**Crystals that contain gallium and their calculated formation energy and shear modulus**

This entry collects the formation energy and shear modulus of 6 crystals that contain gallium. The values are results of PET-MAD-S 1.6 calculations performed with UPET 0.3.1.

```json
[
  {"crystal": "Sc6GaInN8 (Fmm2)", "formation energy (eV/atom)": -1.62, "shear modulus (GPa)": 71},
  {"crystal": "Y2GaBAs4 (Pm)", "formation energy (eV/atom)": -0.72, "shear modulus (GPa)": 41},
  {"crystal": "Al2Ga3InAs4P2 (P1)", "formation energy (eV/atom)": -0.50, "shear modulus (GPa)": 40},
  {"crystal": "Al3GaSbAs2P (Amm2)", "formation energy (eV/atom)": -0.49, "shear modulus (GPa)": 37},
  {"crystal": "AlGaInAs3 (Cm)", "formation energy (eV/atom)": -0.47, "shear modulus (GPa)": 35},
  {"crystal": "GaSb (Cmcm)", "formation energy (eV/atom)": 0.07, "shear modulus (GPa)": 23}
]
```

The ranking by formation energy is the exact reverse of the ranking by shear modulus. Of the crystals listed, 3 contain indium. Their mean shear modulus is 49 GPa, compared with 34 GPa for the others.